Calculations with PET-OMat-S in UPET give the density, formation energy and volume per atom of 11 crystals of space group P-3m1 that contain tantalum, collected in the table below. Mean atomic mass comes straight from the formula rather than from the calculations.

| crystal | density (g/cm³) | formation energy (eV/atom) | mean atomic mass (u) | volume per atom (Å³) |
|---|---|---|---|---|
| TaV | 11.669 | 0.3219 | 115.95 | 16.499 |
| ScTa | 9.052 | 0.2271 | 112.95 | 20.720 |
| Ta2W | 17.294 | -0.0554 | 181.91 | 17.467 |
| TaRu9W2 | 13.905 | -0.0792 | 121.52 | 14.512 |
| Ta4V6SiGe | 10.470 | -0.2929 | 94.18 | 14.936 |
| Ta2Nb4C3 | 10.011 | -0.5506 | 85.51 | 14.183 |
| HfTa5C6 | 14.008 | -0.7173 | 96.28 | 11.412 |
| Ti3Ta3Al2C4 | 8.295 | -0.7445 | 65.70 | 13.153 |
| HfTa2C3 | 13.740 | -0.7986 | 96.07 | 11.610 |
| ZrTa2N3 | 12.213 | -1.2226 | 82.52 | 11.220 |
| Zr2TaN3 | 9.644 | -1.5314 | 67.57 | 11.634 |

Looking at volume per atom alone, ScTa leads with 20.720 Å³, and ZrTa2N3 trails with 11.220 Å³. Where the formation energy is higher, the volume per atom is mostly larger too. HfTa5C6 and Zr2TaN3 go against this tendency. HfTa5C6 has the higher formation energy (-0.7173 eV/atom against -1.5314 eV/atom), yet its volume per atom is smaller than that of Zr2TaN3: 11.412 Å³ compared with 11.634 Å³.